Computed values of the distance to the site's neighbours and maximum gap near the Fermi level are given for 9 point defects in crystals that contain antimony. We used PBEsol within GPAW 26.7.0.

| crystal | crystal structure | defect | mean distance to neighbours (Å) | max. gap near the Fermi level (eV) |
|---|---|---|---|---|
| GeSb2Te3Se | – | I-doped, sheet, cell of 28 atoms | 3.0247 | 0.7 |
| GeSb2Te4 | – | Ga-doped, sheet, cell of 28 atoms | 2.9307 | 0.5 |
| Sb4Te3Se3 | – | 25% Sn, sheet | 2.9101 | 0.4 |
| BiSbTeSe2 | – | Cl-doped, sheet, cell of 20 atoms | 2.9040 | 0.8 |
| HfFe2MoSb2 | R3m | Zr-doped, cell of 24 atoms | 2.8277 | 0.4 |
| Al3SbAs2 | Imm2 | Te-doped, cell of 30 atoms | 2.7255 | 1.1 |
| Al3Sb2P | Imm2 | Sn-doped, cell of 30 atoms | 2.6345 | 0.7 |
| AlGa3Sb2As2 | P-4m2 | 8.33% Zn | 2.4607 | 0.3 |
| B3SbAs2 | P3m1 | Sn-doped, cell of 24 atoms | 2.2328 | 0.6 |

The maximum gap near the Fermi level spans from 0.3 eV for AlGa3Sb2As2 with 8.33% Zn to 1.1 eV for Te-doped Al3SbAs2. We find no clear trend between the maximum gap near the Fermi level and the distance to the site's neighbours.